The table below lists the surface energy and ionisation energy of 21 films with (11-20) faces, all calculated with PBE in VASP 6.6.1.

| crystal | crystal structure | film | surface energy (J/m²) | ionisation energy (eV) |
|---|---|---|---|---|
| Ga3AsPN(11-20) | P3m1 | 7.5 Å | 0.305 | 5.27 |
| SnPbSe2(11-20) | R-3m | 8.7 Å | 0.204 | 4.55 |
| GdAgS2(11-20) | R3m | 4.4 Å | 0.403 | 4.74 |
| Al2Ga3P5(11-20) | R3m | 5.8 Å | 0.855 | 5.55 |
| Ga5As4P(11-20) | R3m | 4.0 Å | 0.449 | 5.29 |
| CuSi2P3(11-20) | P3m1 | 3.8 Å | 0.406 | 5.35 |
| Al4Sb2AsP(11-20) | R3m | 6.3 Å | 0.591 | 5.07 |
| NaS(11-20) | P6_3/mmc | 6.8 Å | 0.391 | 4.14 |
| MgCdSeS(11-20) | P3m1 | 4.2 Å | 0.298 | 6.26 |
| Al2Ga2SbAs3(11-20) | R3m | 4.1 Å | 0.445 | 5.29 |
| ScInCdO4(11-20) | R3m | 7.0 Å | 0.891 | 5.63 |
| Cu3AuSO(11-20) | R3m | 13.1 Å | 0.386 | 5.12 |
| Li2NbBiO6(11-20) | R-3 | 7.9 Å | 0.908 | 7.03 |
| CrAuO2(11-20) | R-3m | 9.1 Å | 1.157 | 4.39 |
| K4NaCl5(11-20) | R-3m | 4.4 Å | 0.213 | 6.10 |
| Ca2NCl(11-20) | P-3m1 | 3.6 Å | 0.555 | 2.72 |
| Zn3CdS4(11-20) | P3m1 | 3.9 Å | 0.260 | 6.18 |
| In2TeC(11-20) | R3m | 8.0 Å | 0.409 | 4.85 |
| Cd2TeSe(11-20) | P3m1 | 4.5 Å | 0.155 | 5.72 |
| MgZnTe2(11-20) | P3m1 | 6.7 Å | 0.249 | 5.60 |
| ScZnInO4(11-20) | R3m | 3.4 Å | 0.792 | 5.96 |

Looking down the surface energy column, the largest value belongs to CrAuO2(11-20) (1.157 J/m²) and the smallest to Cd2TeSe(11-20) (0.155 J/m²). The surface energy does not follow the ionisation energy in any obvious way across this set of crystals. ScInCdO4(11-20) and Cd2TeSe(11-20) have nearly the same ionisation energy (5.63 eV and 5.72 eV), but their surface energy differs clearly (0.891 J/m² against 0.155 J/m²).